Point defects in crystals that contain gallium, outward shift of the neighbours and maximum shift of a host atom

The table lists outward shift of the neighbours and maximum shift of a host atom for 10 point defects in crystals that contain gallium, all computed with PBE in the unnamed code.

<table>
<tr><th>crystal</th><th>crystal structure</th><th>defect</th><th>mean outward shift of neighbours (Å)</th><th>max. shift of a host atom (Å)</th></tr>
<tr><td>AlGaBi2</td><td>P-4m2</td><td>Al vacancy, cell of 31 atoms</td><td>−0.4</td><td>0.389</td></tr>
<tr><td>Ga2CdSe4</td><td>I-4</td><td>Se vacancy, cell of 34 atoms</td><td>−0.1</td><td>0.652</td></tr>
<tr><td>ScGa3O6</td><td>Cm</td><td>O vacancy (next to 2 Ga and 1 Sc), cell of 29 atoms</td><td>−0.1</td><td>0.569</td></tr>
<tr><td>Ga3AsP2</td><td>P3m1</td><td>Ga vacancy (next to 4 P), cell of 23 atoms</td><td>−0.1</td><td>0.119</td></tr>
<tr><td>GaInTe2</td><td>P4/mmm</td><td>In vacancy, cell of 31 atoms</td><td>0.0</td><td>0.043</td></tr>
<tr><td>Ga3AlN4</td><td>C2/m</td><td>Ga-on-Al antisite, cell of 32 atoms</td><td>0.0</td><td>0.045</td></tr>
<tr><td>Sc3GaO6</td><td>R-3</td><td>Sc-on-Ga antisite, cell of 40 atoms</td><td>0.1</td><td>0.070</td></tr>
<tr><td>GaAs</td><td>zinc blende</td><td>As-on-Ga antisite, cell of 54 atoms</td><td>0.1</td><td>0.105</td></tr>
<tr><td>GaAuGeTe4</td><td>I-4</td><td>Te-on-Au antisite, cell of 35 atoms</td><td>0.3</td><td>0.672</td></tr>
<tr><td>ScGaO3</td><td>Cm</td><td>Ga vacancy (6-fold site), cell of 29 atoms</td><td>0.4</td><td>0.682</td></tr>
</table>

Sorting by the maximum shift of a host atom does not sort the outward shift of the neighbours in any clear way. The largest maximum shift of a host atom belongs to the Ga vacancy in ScGaO3 (0.682 Å) and the smallest to the In vacancy in GaInTe2 (0.043 Å).